Using VASP at the r2SCAN level, the Fermi velocity and density of states near the Fermi level were computed for 6 crystals that contain copper, and the table below reports them. A prior relaxation with PBE provided the crystal structures on which these calculations are based. While the other values are calculated, the mean atomic mass is simply obtained from the chemical formula.

| crystal | mean Fermi velocity (×10⁵ m/s) | DOS within 0.2 eV of the Fermi level (states/eV per atom) | mean atomic mass (u) |
|---|---|---|---|
| Al3Cu (R-3m) | 10.500 | 0.35 | 36 |
| ZnCuO2 (P-6m2) | 3.639 | 0.24 | 40 |
| CdCu2Sn (P-6m2) | 9.780 | 0.45 | 90 |
| NiCu2Ir (Pmm2) | 2.547 | 1.12 | 95 |
| CuAgSn2 (P-3m1) | 10.576 | 0.34 | 102 |
| CuPt (CsCl type) | 3.285 | 0.96 | 129 |

Of the crystals in the table, CuAgSn2 has the highest Fermi velocity, at 10.576 ×10⁵ m/s, and NiCu2Ir the lowest Fermi velocity, at 2.547 ×10⁵ m/s. As a broad tendency, the crystals with a higher density of states near the Fermi level are the ones with a lower Fermi velocity, though not in every case. Not every pair fits the tendency. The density of states near the Fermi level of Al3Cu (0.35 states/eV per atom) is higher than that of ZnCuO2 (0.24 states/eV per atom), but the Fermi velocity of Al3Cu, 10.500 ×10⁵ m/s, is higher than the 3.639 ×10⁵ m/s found for ZnCuO2.